### Computed values: minimum direct gap, ionisation energy and electron affinity of films that contain aluminium

Below you will find 7 films that contain aluminium. Their minimum direct gap, ionisation energy and electron affinity were calculated with WC, and SIESTA 5.4.2 was the program used. For the geometry, the structures were taken as relaxed earlier with PBE.

```
crystal             crystal structure   film  minimum direct gap (eV)  ionisation energy (eV)  electron affinity (eV)
AlGaO3(0001)                      R-3  8.9 Å                      3.5                   6.620                   3.134
Al2In3As2P3(11-20)                R3m  4.1 Å                      2.0                   5.444                   3.513
Ga3AlN4(010)                       Cm  6.4 Å                      2.0                   5.880                   3.870
GaAlAs2(11-20)                    R3m  4.1 Å                      1.9                   5.370                   3.580
Al2Ga3P5(11-20)                   R3m  7.8 Å                      1.6                   5.383                   4.135
AlP(110)                  zinc blende  5.8 Å                      0.5                   5.383                   5.064
AlInCu2O4(010)                   C2/m  4.6 Å                      0.5                   4.920                   4.489
```

Of the crystals listed, 4 contain gallium. Their mean minimum direct gap is 2.2 eV, while the others have a mean of 1.0 eV. As a general pattern, the electron affinity tends to be smaller where the minimum direct gap is larger. Some crystals may not follow it. Looking closely, Ga3AlN4(010) and GaAlAs2(11-20) do not fit the pattern. The minimum direct gap is 2.0 eV for Ga3AlN4(010) and 1.9 eV for GaAlAs2(11-20), while the electron affinity is 3.870 eV for Ga3AlN4(010) and 3.580 eV for GaAlAs2(11-20), so the electron affinity of Ga3AlN4(010) is larger.